## Table of density, lattice parameter b and lattice parameter a for crystals of space group Cccm that contain gold

The table lists the density, lattice parameter b and lattice parameter a of 7 crystals of space group Cccm that contain gold, calculated with PBEsol in VASP 6.6.1.

| crystal | density (g/cm³) | b (Å) | a (Å) |
|---|---|---|---|
| LiAl4Au | 5.374 | 8.8979 | 4.95 |
| Al4CuAu | 6.442 | 8.7460 | 5.03 |
| Al4NiAu | 6.567 | 8.6466 | 5.02 |
| Al4AgAu | 6.647 | 8.6867 | 5.36 |
| Al4AuPd | 6.913 | 8.7238 | 5.22 |
| Al4AuPt | 8.354 | 8.7101 | 5.24 |
| In3Ni2Au | 9.816 | 9.4307 | 5.28 |

The tendency is clear but not strict: a larger lattice parameter a usually means a higher density. Al4AgAu goes against this: its lattice parameter a is larger than that of Al4AuPt (5.36 Å against 5.24 Å), yet its density is lower (6.647 g/cm³ against 8.354 g/cm³). Lattice parameter a ranges from 4.95 Å for LiAl4Au to 5.36 Å for Al4AgAu.